The density and mean nearest-neighbour distance given here for 16 crystals that contain lanthanum were obtained by calculation, using SevenNet-l3i5+D3(BJ) as implemented in SevenNet 0.13.0. Please keep in mind that the mean atomic mass follows from the formula alone and did not come out of the calculations.

| crystal | structure | mean atomic mass (u) | density (g/cm³) | mean nearest-neighbour distance (Å) |
|---|---|---|---|---|
| LaI3 | R-3 | 129.90 | 4.831 | 3.16 |
| LaIO | P4/nmm | 93.94 | 5.978 | 2.75 |
| La2H2C | I-4m2 | 58.37 | 3.691 | 2.42 |
| LaAgSO | P3m1 | 73.71 | 5.672 | 2.41 |
| La2LuYO6 | Pm | 63.77 | 7.269 | 2.27 |
| LaScF6 | P-3m1 | 37.23 | 4.172 | 2.22 |
| LaNbO4 | P-4m2 | 49.30 | 6.569 | 2.19 |
| NaLaSn2O6 | I-42m | 49.53 | 6.295 | 2.15 |
| La4Lu2ScAlO12 | Cm | 58.48 | 6.891 | 2.13 |
| LaLuMgO4 | Aem2 | 57.45 | 7.460 | 2.07 |
| LaLuAl2O6 | P4/mmm | 46.38 | 7.474 | 2.00 |
| LaScTa2O8 | P2 | 56.15 | 7.245 | 1.99 |
| LaScAl2O6 | I-42m | 33.38 | 5.455 | 1.98 |
| LaScNb2O8 | I-4 | 41.47 | 5.452 | 1.97 |
| La4ZrSi2O12 | R-3 | 47.11 | 6.605 | 1.97 |
| Na2La2Si3O10 | I4/mmm | 33.41 | 5.211 | 1.89 |

LaI3 has the largest mean nearest-neighbour distance in this set, 3.16 Å, while Na2La2Si3O10 has the smallest, 1.89 Å. In most cases, a crystal whose mean atomic mass is higher also has a mean nearest-neighbour distance that is larger, although there are exceptions. Compare LaScTa2O8 with LaScF6. Although LaScTa2O8 has the higher mean atomic mass (56.15 u, against 37.23 u for LaScF6), its mean nearest-neighbour distance of 1.99 Å is smaller than the 2.22 Å of LaScF6. The same kind of exception appears for LaLuMgO4 and LaNbO4. Although LaLuMgO4 has the higher mean atomic mass, with 57.45 u against 49.30 u, the mean nearest-neighbour distance of LaLuMgO4 is smaller, at 2.07 Å compared with 2.19 Å for LaNbO4.